The following data cover 8 crystals that contain bismuth. For each crystal they give the density, effective electron mass, mean nearest-neighbour distance and minimum direct gap, calculated with r2SCAN in VASP.

```
crystal     structure  density (g/cm³)  electron mass (mₑ)  mean nearest-neighbour distance (Å)  minimum direct gap (eV)
K3Na3Bi2        P-6m2             3.29                 0.1                                 3.40                      0.4
K2NbBiO6        Fm-3m             5.72                 0.2                                 2.19                      0.7
AlAu2BiO4       P-3m1            10.31                 0.3                                 2.07                      1.0
CuBiF4           R-3m             6.87                 0.9                                 2.29                      1.1
Li3LaBiP         P3m1             5.21                 0.4                                 2.74                      1.2
NaBiTe2          Fdd2             6.02                 0.2                                 3.01                      1.2
Cs2CuBiBr6      Fm-3m             5.01                 0.3                                 2.92                      1.7
AlBiO3          P-3m1             7.60                 0.4                                 2.14                      2.1
```

At 10.31 g/cm³, the density of AlAu2BiO4 is the highest in the set. At 3.29 g/cm³, that of K3Na3Bi2 is the lowest. In most cases, a larger mean nearest-neighbour distance goes with a lower density. The trend does not hold for NaBiTe2 relative to Li3LaBiP. The mean nearest-neighbour distance is larger for NaBiTe2 (3.01 Å) than for Li3LaBiP (2.74 Å). The density of NaBiTe2 (6.02 g/cm³) is nonetheless higher than that of Li3LaBiP (5.21 g/cm³). Averaged over the 3 crystals that contain oxygen, the density is 7.88 g/cm³. For the rest of the table the mean is 5.28 g/cm³.